### Volume per atom and minimum direct gap in a set of crystals that contain iodine

Using vdW-DF-C09 in SIESTA, the volume per atom and minimum direct gap were calculated for 9 crystals that contain iodine, and these values make up the table below.

| crystal | volume per atom (Å³) | minimum direct gap (eV) |
|---|---|---|
| ScNbP2I2 (Pm) | 26.904 | 0.8 |
| YIO (P4/nmm) | 22.919 | 3.6 |
| SrIF (P4/nmm) | 24.851 | 4.2 |
| AuI (P4_2/ncm) | 30.439 | 1.2 |
| Ag4I2BrCl (I4mm) | 26.663 | 1.0 |
| Zn2AsI (R3m) | 26.104 | 0.5 |
| HfI2F2 (Cmmm) | 30.651 | 1.4 |
| NaAg3I4 (P-43m) | 36.404 | 1.9 |
| Cs2IF (P4/mbm) | 37.359 | 3.4 |

At 4.2 eV, the minimum direct gap of SrIF is the largest in the table, whereas Zn2AsI has the smallest minimum direct gap, with 0.5 eV. In this table, the minimum direct gap and the volume per atom do not seem to be related in any clear way. If the table is split into the 3 crystals that contain fluorine and the others, the mean minimum direct gap is 3.0 eV for the first group and 1.5 eV for the second.